Maximum atomic spin moment and electron affinity of single layers

Collected here are 14 single layers together with their maximum atomic spin moment and electron affinity, as calculated in VASP 6.6.1 with PBE.

```
crystal    max. spin moment of an atom (μB)  electron affinity (eV)
MnF2                                   4.58                   3.459
CrGeTe3                                3.06                   4.589
MnBi2Se4                               4.29                   4.661
FeAu2SiS4                              3.20                   4.686
MnPtSe4                                3.07                   5.071
MnNiP2S6                               4.29                   5.114
MnPtSe2S2                              3.02                   5.205
V2WMoO10                               0.91                   5.438
NiCl2                                  1.45                   5.481
VBiBr6                                 1.93                   5.722
CdCoBr4                                2.47                   5.760
MnCu2Br6                               3.36                   5.907
CuCl2                                  0.49                   6.376
CuF2                                   0.70                   6.867
```

At 4.58 μB, the maximum atomic spin moment of MnF2 is the largest in the table. At the other end stands CuCl2, whose maximum atomic spin moment of 0.49 μB is the smallest. On the whole, the maximum atomic spin moment is smaller where the electron affinity is larger, although the rule is not strict. Not every pair fits, however. Compared with CrGeTe3, MnNiP2S6 has the larger electron affinity, 5.114 eV against 4.589 eV, and still its maximum atomic spin moment of 4.29 μB is larger than the 3.06 μB of CrGeTe3.